## Point defects in crystals that contain tin: change in volume per atom and density of states near the Fermi level

The 9 point defects in crystals that contain tin in this table are compared by change in volume per atom and density of states near the Fermi level. The calculations used PBE and were run in the unnamed plane-wave code.

```
crystal	crystal structure	defect	change in volume (%)	DOS within 0.4 eV of the Fermi level (states/eV per atom)
Zn3Sn	Pmmn	16.7% Ga	2.689	0.365
Ni2AgSn	R-3m	25% Cu, +1.6% biaxial strain in the (111) plane	-1.117	0.628
Cd2Ni3Sn2	C2/m	25% In	-0.041	0.635
GeSn	Fmmm	4.17% Zn, +3% biaxial strain in the (001) plane	0.087	0.503
SiGe2Sn	Pm	Al-doped, cell of 24 atoms	0.637	0.141
Li3Ag3Sn2	Pmm2	Bi-doped, cell of 32 atoms	1.231	0.268
Si2GeSnC2	P3m1	16.7% Bi	1.538	0.133
Si3Ge4Sn2C	Imm2	V-doped, cell of 30 atoms	0.517	0.231
Ni3Sn2Sb2	C2/m	10% Si, −1% biaxial strain in the (001) plane	-1.075	0.438
```

The change in volume per atom is largest for Zn3Sn with 16.7% Ga (2.689 %) and smallest for Ni2AgSn with 25% Cu (-1.117 %). As a rule, a higher density of states near the Fermi level goes with a smaller change in volume per atom, though not in every case.

Compare Zn3Sn with 16.7% Ga (density of states near the Fermi level 0.365 states/eV per atom, change in volume per atom 2.689 %) with Al-doped SiGe2Sn (density of states near the Fermi level 0.141 states/eV per atom, change in volume per atom 0.637 %). The density of states near the Fermi level is higher for Zn3Sn with 16.7% Ga, but the change in volume per atom is larger, contrary to the tendency. Of the crystals in the table, 3 contain nickel. Their mean change in volume per atom is -0.744 %, against 1.117 % for the remaining crystals.